## Calculated values of bulk modulus, Poisson's ratio, Young's modulus and band gap for crystals that contain gallium

Using PBEsol in the unnamed plane-wave code, we calculate the bulk modulus, Poisson's ratio, Young's modulus and band gap for each of 7 crystals that contain gallium. The table shows the values.

| crystal | structure | bulk modulus (GPa) | Poisson's ratio | Young's modulus (GPa) | band gap (eV) |
|---|---|---|---|---|---|
| GaInO3 | R32 | 189.75 | 0.326 | 199 | 1.62 |
| Lu3GaO6 | R-3 | 167.87 | 0.319 | 182 | 3.74 |
| AlGa5As3PN2 | Pm | 90.82 | 0.281 | 120 | 0.00 |
| ZnAlGaSiAs4 | I-4 | 72.87 | 0.255 | 107 | 1.15 |
| Ga2In3P5 | Imm2 | 72.97 | 0.274 | 99 | 0.85 |
| AlGaCu2Te4 | I-4 | 57.05 | 0.301 | 68 | 0.65 |
| ThGa12 | Fm-3m | 63.21 | 0.343 | 59 | 0.00 |

We see bulk modulus and Young's modulus move together in most rows: a crystal with a higher bulk modulus usually has a higher Young's modulus. Ga2In3P5 and ZnAlGaSiAs4 go against this tendency: Ga2In3P5 has the higher bulk modulus (72.97 GPa against 72.87 GPa), yet its Young's modulus is lower, 99 GPa against 107 GPa. For the remaining crystals the mean bulk modulus is 123.45 GPa, while for the 3 that contain aluminium it is 73.58 GPa.